## Table of band gaps for a set of crystals that contain tungsten

This report covers 11 crystals that contain tungsten. Their band gaps were obtained from LDA calculations carried out in Quantum ESPRESSO 7.5 and are given in the following table. Prior to these calculations, the crystal structures had been relaxed with r2SCAN+D3(BJ). The mean atomic mass is included for reference. It is obtained from the formula and does not depend on the calculations.

```
crystal,structure,mean atomic mass (u),band gap (eV)
WSeS,Cm,98.3,0.960
PtWTe4,P2_1/m,148.2,0.000
WMoTe2S2,Cm,99.9,0.810
W2Mo2SeS7,Pm,71.9,0.825
W2Te3Se,Pm,138.2,0.000
VWMo2S8,Pmm2,56.9,0.000
WMo3Se2S6,Pm,68.5,0.798
WTeS,R3m,114.5,0.556
WMo3Se2S6,Imm2,68.5,0.713
WMoTe2Se2,Pm,115.5,0.727
Nb2WMoS8,P3m1,60.2,0.000
```

A comparison of mean atomic mass and band gap across the table reveals no clear trend. A distinction can be drawn between the 6 crystals that contain selenium, with a mean band gap of 0.670 eV, and the rest, with 0.273 eV.